The table below contains 7 arsenic-doped crystals, together with their substitution energy and change in volume per atom as calculated in SevenNet 0.13.0 with SevenNet-l3i5.

```
crystal,crystal structure,defect,substitution energy (eV),change in volume (%)
TiCoSi,P-62m,"As-doped, cell of 27 atoms",0.038,0.6
Si,I4_1/amd,"As-doped, cell of 32 atoms",0.237,1.0
CoNi3Si8,Pmmm,"As-doped, cell of 24 atoms",0.484,1.0
In5AgSe4S4,P-42m,"As-doped, cell of 28 atoms",1.241,-1.1
La3YO6,P3m1,"As-doped, cell of 30 atoms",5.404,7.2
Ba3Ti2TaO9,P-3m1,"As-doped, cell of 30 atoms",6.542,6.7
ZrSiO4,I4_1/a,"As-doped, cell of 24 atoms",8.501,7.5
```

In most cases, the crystals with a larger change in volume per atom are also those with a higher substitution energy. An exception is found in As-doped Si and As-doped In5AgSe4S4: although the change in volume per atom of As-doped Si is larger (1.0 % against -1.1 %), its substitution energy is lower than that of As-doped In5AgSe4S4 (0.237 eV against 1.241 eV). For the 3 crystals that contain oxygen, the substitution energy averages 6.816 eV. The other crystals average 0.500 eV. Each defect is taken to be neutral, and its energy is referred to the pure elements as the source and sink of atoms.